Volume per atom and minimum direct gap of crystals of space group Pnma

The table lists the volume per atom and minimum direct gap of 15 crystals of space group Pnma. All values were calculated with r2SCAN in VASP.

```
crystal  volume per atom (Å³)  minimum direct gap (eV)
Ba2CdO3                  18.2                      2.6
BaI2                     43.2                      3.8
ZnSnO3                   11.1                      2.0
AlGaO3                    9.3                      3.6
CsI3                     50.0                      2.2
KNaTe                    33.9                      2.7
KBaI3                    49.8                      4.6
CaGeO3                   10.4                      2.8
MgGeO2                   13.4                      1.4
CsPbBr3                  38.5                      3.4
BaGaBO4                  12.5                      4.4
TiO2                     16.7                      3.8
GaInO3                   10.6                      2.5
HfO2                      9.8                      3.9
KClO3                    16.9                      6.2
```

At 6.2 eV, the minimum direct gap of KClO3 is the largest in the set. At 1.4 eV, that of MgGeO2 is the smallest. The table shows no clear relation between the volume per atom and the minimum direct gap. The mean minimum direct gap is 4.5 eV over the 3 crystals that contain potassium. Over all other crystals it is 3.0 eV. The volume per atom is almost identical for CsI3 (50.0 Å³) and KBaI3 (49.8 Å³). The minimum direct gap, by contrast, is 2.2 eV for CsI3 and 4.6 eV for KBaI3.